Using the unnamed code with PBEsol, I calculated the lattice parameter b and mean nearest-neighbour distance of 11 crystals of space group Cmme that contain copper, as listed below.

| crystal | b (Å) | mean nearest-neighbour distance (Å) |
|---|---|---|
| LiCuO | 5.99 | 1.82 |
| Al2CoCu | 7.82 | 2.48 |
| Al2CuIr | 8.04 | 2.54 |
| ZrAl4Cu | 8.05 | 2.57 |
| Al2CuRu | 8.12 | 2.53 |
| TiAl4Cu | 8.30 | 2.53 |
| InCuO | 8.45 | 1.99 |
| Al4CuAu | 8.55 | 2.58 |
| Al4CuAg | 8.61 | 2.57 |
| Al4CuW | 8.94 | 2.57 |
| In4CuAg | 9.44 | 2.79 |

There was a general tendency for a larger mean nearest-neighbour distance to go with a larger lattice parameter b. One exception was Al2CuIr: its mean nearest-neighbour distance was larger than that of InCuO (2.54 Å against 1.99 Å), yet its lattice parameter b was smaller (8.04 Å against 8.45 Å). In terms of mean nearest-neighbour distance, In4CuAg was at the top with 2.79 Å and LiCuO at the bottom with 1.82 Å.